**Density of states near the Fermi level, mean nearest-neighbour distance and formation energy across a set of crystals that contain phosphorus**

In VASP 6.6.1, with PBEsol, the density of states near the Fermi level, mean nearest-neighbour distance and formation energy were calculated for 14 crystals that contain phosphorus, and the table reports the results.

\begin{tabular}{lrrrr}
\hline
crystal & structure & DOS within 0.2 eV of the Fermi level (states/eV per atom) & mean nearest-neighbour distance (Å) & formation energy (eV/atom) \\
\hline
BP & NiAs type & 0.27 & 2.1625 & 0.6772 \\
Sn3P2 & Pn-3m & 0.34 & 2.8201 & 0.2487 \\
GaSb3As3P & Pmm2 & 0.23 & 2.5963 & 0.0101 \\
Ni2PBr & P3m1 & 0.99 & 2.1891 & -0.0615 \\
Ti2P4S & P-6m2 & 0.68 & 2.3348 & -0.1043 \\
Ru3Mo3P2 & Pm & 0.72 & 2.4234 & -0.1710 \\
Li4SiSnP4 & Amm2 & 0.22 & 2.3885 & -0.1727 \\
Ta2VP3 & P-6 & 0.48 & 2.3978 & -0.3466 \\
Ni6As2P & P-6 & 0.65 & 2.2700 & -0.3682 \\
Cr3P4 & Immm & 0.55 & 2.3183 & -0.4063 \\
Al5AsP2N2 & R3m & 0.07 & 2.1171 & -0.5683 \\
Ti4CdP4S & I4/mmm & 0.75 & 2.4040 & -0.6337 \\
MnFeP2 & Pmn2\_1 & 0.63 & 2.2216 & -0.7497 \\
Mg2ScPO2 & I4/mmm & 0.02 & 2.1488 & -2.2224 \\
\hline
\end{tabular}

At 0.99 states/eV per atom, the density of states near the Fermi level of Ni2PBr is the highest in the set. That of Mg2ScPO2, 0.02 states/eV per atom, is the lowest. Between the density of states near the Fermi level and the mean nearest-neighbour distance, no clear relation can be seen in these results.